Table of density of states near the Fermi level and Fermi velocity for crystals that contain bismuth

This table gives density of states near the Fermi level and Fermi velocity for 8 crystals that contain bismuth. None of these values are measured. They come from PBEsol calculations carried out in FLEUR. Unlike the other columns, the mean atomic mass follows from the chemical formula and needs no calculation.

```
crystal   structure  mean atomic mass (u)  DOS within 0.2 eV of the Fermi level (states/eV per atom)  mean Fermi velocity (×10⁵ m/s)
VMnBiAs        P3m1                  97.4                                                       0.61                             2.3
In2BiP          R3m                 117.4                                                       0.16                             3.9
CoCuSnBi       P3m1                 112.5                                                       0.62                             4.9
MnBi      NiAs type                 132.0                                                       0.48                             5.7
InBi         P4/nmm                 161.9                                                       0.27                             6.6
BiTe3           R3m                 147.9                                                       0.68                             7.3
YBi       rock salt                 148.9                                                       0.15                             7.5
PbBi         P4/mmm                 208.1                                                       0.51                            11.5
```

The Fermi velocity and the mean atomic mass tend to go together in this table: a higher Fermi velocity usually comes with a higher mean atomic mass. Compare CoCuSnBi with In2BiP. Although CoCuSnBi has the higher Fermi velocity (4.9 ×10⁵ m/s versus 3.9 ×10⁵ m/s), its mean atomic mass of 112.5 u is lower than the 117.4 u of In2BiP. PbBi has the highest Fermi velocity in the table (11.5 ×10⁵ m/s), and VMnBiAs the lowest (2.3 ×10⁵ m/s).